The table lists 10 crystals that contain antimony. For each crystal it gives the minimum optical phonon frequency, elastic constant C44 and elastic constant C33. All values were calculated with SevenNet-l3i5 in SevenNet.

| crystal | structure | min. optical phonon at Γ (cm⁻¹) | C44 (GPa) | C33 (GPa) |
|---|---|---|---|---|
| Sr2SbCl | P4/mmm | 17 | 4.1 | 35.4 |
| Cs3K2AgSb2 | R-3m | 16 | 4.6 | 15.6 |
| Li4CuAgSb2 | R3m | 41 | 10.8 | 81.0 |
| In3SbAs2 | P3m1 | 32 | 15.6 | 73.2 |
| GaInSb2 | P-4m2 | 42 | 17.4 | 46.2 |
| In4SbAs2P | R3m | 30 | 18.0 | 81.4 |
| Li2NbSbS6 | R-3 | -84 | 21.1 | 58.4 |
| Na2Pb6BiSbO12 | R-3 | 31 | 21.6 | 147.7 |
| AlGaSbAs | R3m | 60 | 21.6 | 94.2 |
| Fe2SbP | P-6m2 | 152 | 84.8 | 191.7 |

- The elastic constant C44 ranges from 4.1 GPa to 84.8 GPa. The low end is Sr2SbCl. The high end is Fe2SbP.
- The elastic constant C33 mostly grows with the elastic constant C44. A few crystals may break this pattern.
- An exception: GaInSb2 has an elastic constant C44 of 17.4 GPa, above the 10.8 GPa of Li4CuAgSb2. Its elastic constant C33, 46.2 GPa, is lower than the 81.0 GPa of Li4CuAgSb2.

A negative value in this table stands for an imaginary phonon frequency. An imaginary frequency means that the structure is not stable in this form.